## Computed values of work function and mean nearest-neighbour distance for films that contain niobium

The table below lists the work function and mean nearest-neighbour distance of 12 films that contain niobium, all of which were calculated with PBEsol in the unnamed code.

| crystal | crystal structure | film | work function (eV) | mean nearest-neighbour distance (Å) |
|---|---|---|---|---|
| LiNb2O5(010) | Pmmn | 18.2 Å | 3.4 | 1.9127 |
| NbC(110) | zinc blende | 10.2 Å | 3.9 | 2.0374 |
| TaNbN2(11-20) | P-6m2 | 10.3 Å | 4.0 | 2.1152 |
| TaNbC2(010) | C2/m | 6.3 Å | 4.2 | 2.1167 |
| TiNbRu2(110) | – | 9 Å, Ru at the surface | 4.5 | 2.6023 |
| TiNbPtRu(110) | – | 9 Å, Pt at the surface | 4.3 | 2.6064 |
| Nb2Mo3(100) | C2/m | 13.0 Å | 4.1 | 2.6232 |
| TaNbIr2(101) | – | 9 Å, Ta at the surface | 4.8 | 2.6843 |
| Zr2Nb6Ru(101) | – | 9 Å, Zr at the surface | 3.4 | 2.7129 |
| Nb8In(100) | I4/mmm | 9.8 Å | 4.0 | 2.7203 |
| Nb7Ru(100) | I4/mmm | 11.4 Å | 4.5 | 2.7243 |
| Nb8Au(100) | I4/mmm | 14.5 Å | 3.9 | 2.7631 |

Knowing the work function of a crystal in this table does not give a clear indication of its mean nearest-neighbour distance.